**Crystals that contain tungsten: calculated mean nearest-neighbour distance and elastic constant C33**

The table below collects the mean nearest-neighbour distance and elastic constant C33 of 10 crystals that contain tungsten, all of which were calculated at the PET-OMat-S level with UPET.

\begin{tabular}{lrr}
\hline
crystal & mean nearest-neighbour distance (Å) & C33 (GPa) \\
\hline
W4MoN5 (P-6m2) & 2.191 & 557.02 \\
W2MoO9 (P4/mmm) & 1.920 & 567.63 \\
Ta3V8W (R3m) & 2.647 & 276.44 \\
Re3W (P4/mmm) & 2.715 & 377.56 \\
WN (NiAs type) & 2.201 & 468.05 \\
Cr3W2N5 (P-6m2) & 2.103 & 582.03 \\
WMoC (R3m) & 2.129 & 482.26 \\
HfFe4W (P6\_3mc) & 2.507 & 258.90 \\
Li2Cu2WS4 (I-42m) & 2.348 & 74.10 \\
TaWMoP3 (P3m1) & 2.478 & 489.61 \\
\hline
\end{tabular}

The data suggest that the mean nearest-neighbour distance is generally smaller in crystals whose elastic constant C33 is higher. One departure from the trend concerns Re3W and Li2Cu2WS4. Although the elastic constant C33 of Re3W is higher, at 377.56 GPa compared with 74.10 GPa, its mean nearest-neighbour distance is larger, 2.715 Å against 2.348 Å. The largest mean nearest-neighbour distance in the set belongs to Re3W (2.715 Å), and the smallest to W2MoO9 (1.920 Å).